**Calculated gap between filled and empty levels and maximum shift of a host atom of point defects in crystals that contain selenium**

For 7 point defects in crystals that contain selenium, the gap between filled and empty levels and maximum shift of a host atom were calculated in tblite with GFN1-xTB, and the table collects the results.

\begin{tabular}{lrrrr}
\hline
crystal & crystal structure & defect & gap between filled and empty levels (eV) & max. shift of a host atom (Å) \\
\hline
WMoSe4 & P-6m2 & Se-on-Mo antisite, −1.2\% biaxial strain in the (0001) plane, cell of 24 atoms & 0.02 & 0.13 \\
PtSe2 & – & Pt-on-Se antisite, sheet, cell of 36 atoms & 1.06 & 0.03 \\
WSe2 & P6\_3/mmc & F interstitial, cell of 25 atoms & 0.00 & 1.00 \\
W2Se3S & P3m1 & Li interstitial, cell of 25 atoms & 0.00 & 1.09 \\
W2Mo2TeSe7 & P3m1 & Te interstitial, cell of 37 atoms & 0.06 & 1.58 \\
WSeS & P3m1 & S-on-Se antisite (site 4 of 4), cell of 36 atoms & 1.00 & 0.03 \\
W3MoSe5S3 & P3m1 & S-on-Se antisite (site 2 of 5), cell of 36 atoms & 1.04 & 0.04 \\
\hline
\end{tabular}

A larger gap between filled and empty levels tended to go with a smaller maximum shift of a host atom. The Te interstitial in W2Mo2TeSe7 and the F interstitial in WSe2 went against this. The Te interstitial in W2Mo2TeSe7 had the larger gap between filled and empty levels, 0.06 eV against 0.00 eV, but its maximum shift of a host atom, 1.58 Å, was larger than the 1.00 Å of the F interstitial in WSe2.